# Computed values: shear modulus and elastic constant C33 of crystals that contain germanium

The table covers 15 crystals that contain germanium. Its columns give the shear modulus and elastic constant C33, computed with PET-MAD-S 1.6 in UPET. Unlike the other values, the mean atomic mass is simply worked out from the formula.

| crystal | structure | shear modulus (GPa) | mean atomic mass (u) | C33 (GPa) |
|---|---|---|---|---|
| GeBi2Te2Se2 | R3m | 11.77 | 129.1 | 42.2 |
| Ta2GeC | R-3m | 65.63 | 111.6 | 252.5 |
| Ge8Sn4Te8SeS3 | P3m1 | 20.16 | 93.8 | 25.0 |
| Ta2Si3Ge | P4mm | 129.17 | 86.5 | 349.6 |
| Ge4TeSe3 | R3m | 16.74 | 81.9 | 20.3 |
| Ge7Sn | P3m1 | 32.87 | 78.4 | 122.3 |
| GePbC2 | P3m1 | 86.78 | 76.0 | 306.6 |
| Si3Ge5Sn2 | I-4m2 | 35.83 | 68.5 | 100.8 |
| Ti4InGeC2 | P-6m2 | 94.13 | 50.4 | 215.4 |
| SiGe | P-6m2 | 49.24 | 50.4 | 175.4 |
| Ge3Sn3N8 | P-6 | 54.04 | 49.0 | 294.8 |
| Si3Ge2SnC2 | P3m1 | 59.18 | 46.5 | 252.0 |
| Mg2GeSnP4 | I-4 | 29.30 | 45.5 | 78.7 |
| Si11Ge | P3m1 | 54.85 | 31.8 | 194.3 |
| Si3GeC2 | I-4m2 | 97.18 | 30.2 | 294.5 |

Crystals with a higher shear modulus tend to have a higher elastic constant C33 as well. The rule is not strict. Compare Ti4InGeC2 and Ge3Sn3N8. Ti4InGeC2 has the higher shear modulus, 94.13 GPa against 54.04 GPa. But its elastic constant C33, 215.4 GPa, is lower than the 294.8 GPa of Ge3Sn3N8.

Si3GeC2 and GePbC2 also break the pattern. Si3GeC2 has the higher shear modulus, at 97.18 GPa against 86.78 GPa. Yet its elastic constant C33 is lower: 294.5 GPa against 306.6 GPa. Of all the crystals here, Ta2Si3Ge has the highest shear modulus: 129.17 GPa. At the other end sits GeBi2Te2Se2, with 11.77 GPa. For the 3 crystals that contain selenium, the shear modulus averages 16.22 GPa. For all the others it averages 65.68 GPa. Calculations like these do not tell us whether every crystal here can be made. Some exist only on paper.